**Results for crystals that contain mercury: mean nearest-neighbour distance and minimum optical phonon frequency**

The table below lists the mean nearest-neighbour distance and minimum optical phonon frequency of 13 crystals that contain mercury, calculated with PBEsol in VASP.

<table>
<tr><th>crystal</th><th>structure</th><th>mean nearest-neighbour distance (Å)</th><th>min. optical phonon at Γ (cm⁻¹)</th></tr>
<tr><td>Na2HgS2</td><td>I4/mmm</td><td>2.5374</td><td>14</td></tr>
<tr><td>Hg4SeS3</td><td>P3m1</td><td>2.5638</td><td>19</td></tr>
<tr><td>Zn6CdHgS8</td><td>P3m1</td><td>2.3513</td><td>20</td></tr>
<tr><td>CdHgTeSe</td><td>Pmm2</td><td>2.7021</td><td>25</td></tr>
<tr><td>MgHgTe2</td><td>P3m1</td><td>2.8002</td><td>26</td></tr>
<tr><td>Zn2CdHgS4</td><td>Cm</td><td>2.3729</td><td>30</td></tr>
<tr><td>MgHg3</td><td>Cu3Au type</td><td>3.1249</td><td>40</td></tr>
<tr><td>HgSiCS</td><td>P3m1</td><td>2.0700</td><td>41</td></tr>
<tr><td>Al3Hg</td><td>P-6m2</td><td>2.8422</td><td>43</td></tr>
<tr><td>NaHg2Bi</td><td>Heusler</td><td>3.2046</td><td>55</td></tr>
<tr><td>La2Hg</td><td>I4/mmm</td><td>3.2964</td><td>69</td></tr>
<tr><td>Sr2Hg</td><td>I4/mmm</td><td>3.3743</td><td>73</td></tr>
<tr><td>MgHgBi</td><td>half-Heusler</td><td>3.0024</td><td>86</td></tr>
</table>

MgHgBi has the highest minimum optical phonon frequency in the table, at 86 cm⁻¹, whereas the lowest minimum optical phonon frequency belongs to Na2HgS2, at 14 cm⁻¹. If the crystals are compared in pairs, the one with the higher minimum optical phonon frequency usually also has the larger mean nearest-neighbour distance. The trend does not hold everywhere. Compare HgSiCS and Hg4SeS3, with a minimum optical phonon frequency of 41 cm⁻¹ and 19 cm⁻¹ respectively. Although HgSiCS has the higher minimum optical phonon frequency, its mean nearest-neighbour distance of 2.0700 Å is smaller than the 2.5638 Å found for Hg4SeS3. Of the crystals in the table, 5 contain sulfur. Their mean minimum optical phonon frequency is 25 cm⁻¹, whereas that of the rest is 52 cm⁻¹.